Table of formation energy, density and mean nearest-neighbour distance for crystals of space group P4mm

The table below gives the formation energy, density and mean nearest-neighbour distance of 11 crystals of space group P4mm, as calculated with PET-MAD-S 1.6 in UPET.

| crystal | formation energy (eV/atom) | density (g/cm³) | mean nearest-neighbour distance (Å) |
|---|---|---|---|
| Nb2Mo2Si7Ge | -0.42 | 6.36 | 2.60 |
| NbCuPtRu | -0.35 | 12.74 | 2.64 |
| Li2PbBiP | -0.21 | 6.21 | 2.68 |
| Ti2CuAg | -0.08 | 7.12 | 2.68 |
| Ta2NbRu4W | -0.19 | 13.91 | 2.71 |
| Ti3Ta2Al11 | -0.38 | 5.28 | 2.76 |
| BaCd2AsP | -0.65 | 5.17 | 2.77 |
| Cd3Pb3Se4S2 | -0.65 | 7.24 | 2.78 |
| AgSn | 0.13 | 8.63 | 2.97 |
| In5Ag2Sn | 0.02 | 8.11 | 3.07 |
| CsRbAgSbI6 | -1.05 | 4.58 | 3.17 |

Of the crystals in the table, Ta2NbRu4W has the highest density, at 13.91 g/cm³, and CsRbAgSbI6 the lowest, at 4.58 g/cm³. A tendency is apparent: the formation energy is mostly higher in those crystals where the density is higher. Compare NbCuPtRu and Ti2CuAg: the density is higher for NbCuPtRu (12.74 g/cm³ against 7.12 g/cm³), whereas the formation energy of NbCuPtRu is lower (-0.35 eV/atom against -0.08 eV/atom). This does not follow the tendency. An additional case of this kind is given by Cd3Pb3Se4S2 and Li2PbBiP, for which the higher density belongs to Cd3Pb3Se4S2 (7.24 g/cm³, compared with 6.21 g/cm³ for Li2PbBiP), whereas the formation energy of Cd3Pb3Se4S2 is lower (-0.65 eV/atom, compared with -0.21 eV/atom). Averaged over the 3 crystals that contain niobium, the density amounts to 11.00 g/cm³. For the others, the average is 6.54 g/cm³.